For 14 crystals that contain strontium, the density, mean nearest-neighbour distance, Young's modulus and bulk modulus given below were calculated with PET-OMat-S using UPET 0.3.1.

\begin{tabular}{lrrrr}
\hline
crystal & density (g/cm³) & mean nearest-neighbour distance (Å) & Young's modulus (GPa) & bulk modulus (GPa) \\
\hline
BaSrVSbO6 (F-43m) & 6.084 & 2.19 & 143 & 152 \\
SrEu3O4 (Pm-3m) & 7.542 & 2.56 & 157 & 97 \\
SrTiNi2P2 (R3m) & 5.018 & 2.40 & 111 & 94 \\
BaSrPt2AsP (P3m1) & 8.145 & 2.75 & 70 & 74 \\
Sr2VSbO6 (Pm) & 4.555 & 2.02 & 84 & 70 \\
SrSi2 (CdI2 type) & 3.375 & 2.68 & 93 & 54 \\
SrZrSi2 (Amm2) & 4.234 & 2.69 & 94 & 53 \\
BaSrSi4 (P-3m1) & 3.786 & 2.71 & 88 & 52 \\
Sr2Ca2LiGaAs4 (Cm) & 3.953 & 2.74 & 56 & 38 \\
Sr4LiGaAs4 (Cm) & 4.256 & 2.78 & 57 & 36 \\
Sr3As2 (Fdd2) & 3.651 & 3.10 & 32 & 28 \\
SrCa (R-3m) & 2.193 & 4.09 & 16 & 13 \\
SrLi2 (cubic Laves) & 1.741 & 3.43 & 7 & 13 \\
K4SrSe2I2 (P4/mmm) & 2.527 & 3.24 & 7 & 11 \\
\hline
\end{tabular}

The bulk modulus and the mean nearest-neighbour distance tend to move in opposite directions: a higher bulk modulus usually means a smaller mean nearest-neighbour distance. The tendency does not hold for SrEu3O4 and Sr2VSbO6. Although SrEu3O4 has the higher bulk modulus, 97 GPa compared with 70 GPa, its mean nearest-neighbour distance of 2.56 Å is larger than the 2.02 Å of Sr2VSbO6. SrCa has the largest mean nearest-neighbour distance in the table, 4.09 Å, and Sr2VSbO6 the smallest, 2.02 Å.